Table of density of states near the Fermi level and defect formation energy for hydrogen interstitials

This table covers 9 hydrogen interstitials. Its columns give the density of states near the Fermi level and defect formation energy. The numbers come from PBEsol calculations run in Quantum ESPRESSO 7.5.

| crystal | crystal structure | defect | DOS within 0.4 eV of the Fermi level (states/eV per atom) | defect formation energy (eV) |
|---|---|---|---|---|
| ZrTiH2 | Pmmm | H interstitial, cell of 33 atoms | 0.582 | -0.85 |
| Ti | fcc | H interstitial, cell of 28 atoms | 1.567 | -0.84 |
| Fe | fcc | H interstitial, cell of 28 atoms | 1.530 | -0.11 |
| AlRu | CsCl type | H interstitial, cell of 33 atoms | 0.677 | 0.22 |
| ScN | I4/mmm | H interstitial, +1.6% biaxial strain in the (001) plane, cell of 33 atoms | 0.070 | 0.65 |
| PdTe2 | CdI2 type | H interstitial, cell of 28 atoms | 0.440 | 0.81 |
| ScTaB4 | Pmmm | H interstitial, cell of 25 atoms | 0.139 | 1.28 |
| TaNbC2 | R-3m | H interstitial, cell of 29 atoms | 0.313 | 1.62 |
| MoN | P6_3mc | H interstitial, cell of 33 atoms | 0.394 | 1.91 |

The defect formation energy and the density of states near the Fermi level tend to move in opposite directions. Where the defect formation energy is higher, the density of states near the Fermi level is usually lower. A few crystals may not follow this. Take the H interstitial in MoN and the H interstitial in ScN as a counterexample. Their defect formation energy values are 1.91 eV and 0.65 eV. Their density of states near the Fermi level values are 0.394 states/eV per atom and 0.070 states/eV per atom. So the H interstitial in MoN has the higher defect formation energy, but its density of states near the Fermi level is higher.

The H interstitial in Fe and the H interstitial in ZrTiH2 give a further exception. Look first at the defect formation energy. The H interstitial in Fe has -0.11 eV, and the H interstitial in ZrTiH2 has -0.85 eV. Now look at the density of states near the Fermi level. The H interstitial in Fe has 1.530 states/eV per atom, and the H interstitial in ZrTiH2 has 0.582 states/eV per atom. So the density of states near the Fermi level of the H interstitial in Fe is higher, even though its defect formation energy is higher. Which crystal has the highest defect formation energy? The answer is the H interstitial in MoN, with 1.91 eV. The lowest defect formation energy is found for the H interstitial in ZrTiH2, with -0.85 eV. Look at the H interstitial in ZrTiH2 and the H interstitial in Ti. They nearly share the same defect formation energy: -0.85 eV against -0.84 eV. But the density of states near the Fermi level of the H interstitial in ZrTiH2 is 0.582 states/eV per atom, while that of the H interstitial in Ti is 1.567 states/eV per atom.

The defects are neutral. Their energies refer to exchanging atoms with the pure elements.